### Lithium-doped crystals: maximum atomic spin moment, change in volume per atom, substitution energy and maximum gap near the Fermi level

Below are maximum atomic spin moment, change in volume per atom, substitution energy and maximum gap near the Fermi level of 7 lithium-doped crystals. All values were calculated with PBE using VASP 6.6.1.

\begin{tabular}{lrrrrrr}
\hline
crystal & crystal structure & defect & max. spin moment of an atom (μB) & change in volume (\%) & substitution energy (eV) & max. gap near the Fermi level (eV) \\
\hline
Mg4GeSnO8 & P3m1 & Li-doped, cell of 28 atoms & 0.2 & 2.44 & 4.060 & 2.5 \\
Mg4SiGeO8 & P3m1 & Li-doped, cell of 28 atoms & 0.1 & 2.26 & 4.039 & 3.8 \\
CaMg2S3O12 & P6\_3/m & Li-doped, cell of 36 atoms & 0.1 & 0.22 & 3.713 & 5.7 \\
MgGaInO4 & R3m & Li-doped, cell of 28 atoms & 0.2 & -0.02 & 3.715 & 1.8 \\
MgZnGe2O6 & R3 & Li-doped, cell of 40 atoms & 0.1 & -0.26 & 3.433 & 2.8 \\
SrMgF4 & Cmc2\_1 & Li-doped, cell of 24 atoms & 0.2 & -0.67 & 5.313 & 6.8 \\
MgZnO2 & Pm & Li-doped, cell of 24 atoms & 0.1 & -1.40 & 0.020 & 2.6 \\
\hline
\end{tabular}

Crystals with a higher substitution energy mostly have a larger maximum atomic spin moment as well. Li-doped Mg4SiGeO8 and Li-doped MgGaInO4 go against this: Li-doped Mg4SiGeO8 has the higher substitution energy (4.039 eV against 3.715 eV), yet its maximum atomic spin moment is smaller, 0.1 μB against 0.2 μB.